### Computed density and volume per atom for crystals that contain zirconium

We calculated the density and volume per atom of 8 crystals that contain zirconium with SevenNet-0+D3(BJ), running the calculations in SevenNet. The table gathers the results. One column needs no calculation at all: the mean atomic mass comes straight from the formula.

| crystal | structure | density (g/cm³) | mean atomic mass (u) | volume per atom (Å³) |
|---|---|---|---|---|
| ZrSi3S8 | C2/m | 3.051 | 36 | 19.594 |
| Sr4ZrSn3O12 | P4/m | 6.016 | 49 | 13.660 |
| ZrCl4 | P2/c | 2.874 | 47 | 26.924 |
| ZrTiO4 | Cmmm | 4.753 | 34 | 11.826 |
| Zr3SiO8 | P-4m2 | 5.518 | 36 | 10.776 |
| ZrF4 | Ccce | 4.513 | 33 | 12.304 |
| BaSrZrTiO6 | P4_2/m | 5.631 | 46 | 13.566 |
| ZrSn2S6 | C2/m | 4.343 | 58 | 22.135 |

Of all the crystals listed, ZrCl4 has the largest volume per atom and Zr3SiO8 the smallest volume per atom, with 26.924 Å³ and 10.776 Å³. There is a tendency here, though not a strict law. A larger volume per atom generally goes with a higher mean atomic mass. The trend breaks for ZrF4 and Zr3SiO8: ZrF4 has a larger volume per atom (12.304 Å³, against 10.776 Å³ for Zr3SiO8), but the mean atomic mass of ZrF4 is lower, at 33 u against 36 u. Group the crystals by whether they contain oxygen. The 4 that do have a mean volume per atom of 12.457 Å³, the others one of 20.239 Å³.